## Table of formation energy, longitudinal speed of sound, transverse speed of sound and shear modulus for crystals that contain bromine

Below are the formation energy, longitudinal speed of sound, transverse speed of sound and shear modulus of 9 crystals that contain bromine. All values were calculated with r2SCAN, using the unnamed plane-wave code.

```
crystal	formation energy (eV/atom)	longitudinal speed of sound (km/s)	transverse speed of sound (km/s)	shear modulus (GPa)
Th2BrN2Cl (P2_1/m)	-2.3673	3.8	2.2	40
ThBrN (P4/nmm)	-2.3028	3.0	1.9	28
Cs2Rb3KBr6 (Cmmm)	-2.0639	2.7	1.5	9
K4IBr2Cl (I4/mmm)	-1.9723	3.2	1.8	9
AgBr (rock salt)	-0.5474	3.0	1.3	10
Ag4Br3Cl (P-43m)	-0.5338	2.7	0.6	2
CoPtBr6 (R-3)	-0.5194	3.2	1.8	21
Cu4Br3Cl (P-43m)	-0.4521	3.6	1.5	11
Au2BrCl (I4_1md)	-0.2812	1.6	0.5	2
```

In the table, Au2BrCl has the highest formation energy, at −0.2812 eV/atom, and Th2BrN2Cl has the lowest formation energy, at −2.3673 eV/atom. A higher transverse speed of sound generally goes with a lower formation energy. Compare CoPtBr6 with Cs2Rb3KBr6: the transverse speed of sound is 1.8 km/s and 1.5 km/s, so CoPtBr6 has the higher transverse speed of sound. The formation energy of CoPtBr6 (−0.5194 eV/atom) is nevertheless higher than that of Cs2Rb3KBr6 (−2.0639 eV/atom).